**Point defects in crystals that contain arsenic: distance to the site's neighbours and change in volume per atom**

Listed: distance to the site's neighbours and change in volume per atom of 15 point defects in crystals that contain arsenic, computed with SevenNet-l3i5+D3(BJ) in SevenNet.

| crystal | crystal structure | defect | mean distance to neighbours (Å) | change in volume (%) |
|---|---|---|---|---|
| Ga2AsP | R3m | Al-doped, cell of 28 atoms | 2.4000 | 0.0 |
| SbAs5Te7Se2 | P3m1 | Cl-doped, cell of 45 atoms | 2.8494 | 0.9 |
| Y4AsClO4 | P2/m | 25% N | 2.2698 | 1.4 |
| BaLi2MgAsPO8 | P3 | 16.7% Hg | 2.3954 | 4.3 |
| TaAs | I4_1md | Ti-doped, cell of 36 atoms | 2.5867 | -0.1 |
| Al5As4P | I-4m2 | Be-doped, cell of 50 atoms | 2.2755 | -1.3 |
| GaInAs2 | P-4m2 | Zn-doped, cell of 32 atoms | 2.4693 | -0.3 |
| GaInAsP | R3m | Te-doped, cell of 32 atoms | 2.6738 | 1.7 |
| VZn2AsO7 | Cm | Br-doped, cell of 33 atoms | 2.4327 | 3.9 |
| Ga4As2PN | I-4 | Si-doped, cell of 32 atoms | 2.3407 | 4.4 |
| Sb2AsS2 | C2/m | Mn-doped, cell of 30 atoms | 2.5165 | -2.2 |
| Al2AsP | R3m | Pb-doped, −1% biaxial strain in the (0001) plane, cell of 28 atoms | 2.6618 | 1.6 |
| Zn2CuAs2O8 | P-1 | Sn-doped, cell of 26 atoms | 1.9898 | 0.8 |
| AlGaInAs3 | P3m1 | Pb-doped, cell of 24 atoms | 2.7218 | 1.3 |
| As2Te3 | C2/m | 12.5% O | 2.8495 | -4.7 |

The largest distance to the site's neighbours is found for As2Te3 with 12.5% O (2.8495 Å), the smallest for Sn-doped Zn2CuAs2O8 (1.9898 Å). The change in volume per atom and the distance to the site's neighbours appear unrelated here. The mean distance to the site's neighbours is 2.2719 Å for the 4 crystals that contain oxygen and 2.5768 Å for all others.